The table below lists the minimum direct gap and mean nearest-neighbour distance of 12 crystals of three elements. All values were calculated with r2SCAN in VASP.

| crystal | minimum direct gap (eV) | mean nearest-neighbour distance (Å) |
|---|---|---|
| SrV2O6 (Fm-3m) | 0.188 | 1.96 |
| Ga3SbP2 (Imm2) | 1.062 | 2.40 |
| Al5In3As8 (P3m1) | 1.098 | 2.50 |
| B5As2P3 (Imm2) | 1.470 | 1.97 |
| RbNaSe (half-Heusler) | 2.403 | 3.27 |
| MgZnSe2 (Cm) | 2.604 | 2.48 |
| Si3Ge3N8 (Imm2) | 2.693 | 1.85 |
| K2PtF6 (P-3m1) | 3.021 | 2.14 |
| BiOF (Fddd) | 3.661 | 2.30 |
| GaAl3N4 (Cc) | 3.865 | 1.89 |
| Sr2Br2O (Cmmm) | 4.046 | 2.80 |
| KGaO2 (R-3m) | 4.139 | 2.19 |

Among these crystals the mean nearest-neighbour distance is largest for RbNaSe and smallest for Si3Ge3N8, with values of 3.27 Å and 1.85 Å. Knowing the mean nearest-neighbour distance of a crystal here tells one little about its minimum direct gap.